We ran LDA calculations in SIESTA for 13 crystals of four elements, and the table shows the resulting densities of states near the Fermi level. The geometries going into these calculations come from a prior relaxation with PBE. The mean atomic mass column needs no calculation of its own, since the formula fixes it.

| crystal | mean atomic mass (u) | DOS within 0.2 eV of the Fermi level (states/eV per atom) |
|---|---|---|
| Hf2CoIr3Si4 (C222) | 110 | 0.429 |
| Al5CoNi3Ru (Amm2) | 47 | 0.570 |
| SrCaVO4 (I4mm) | 35 | 0.326 |
| Ti3Co3SiGe2 (P-6) | 55 | 0.817 |
| NiRuSiSn (Pmn2_1) | 77 | 0.448 |
| TaW2CN2 (P3m1) | 98 | 0.333 |
| Sr2CoWS6 (Fm-3m) | 61 | 0.668 |
| CoNiMoSi6 (I4mm) | 42 | 0.347 |
| HfNbPb2O6 (P4/mmm) | 78 | 0.444 |
| ZrHf2Nb2N5 (R3m) | 70 | 0.360 |
| Ni3Cu2AgBi2 (Pmm2) | 104 | 0.644 |
| TaNbWSi6 (P2) | 70 | 0.297 |
| Zr2HfCN2 (Imm2) | 67 | 0.283 |

In this table, density of states near the Fermi level and mean atomic mass do not appear to be related in any clear way. The mean density of states near the Fermi level is 0.566 states/eV per atom for the 5 crystals that contain cobalt and 0.392 states/eV per atom for all the others.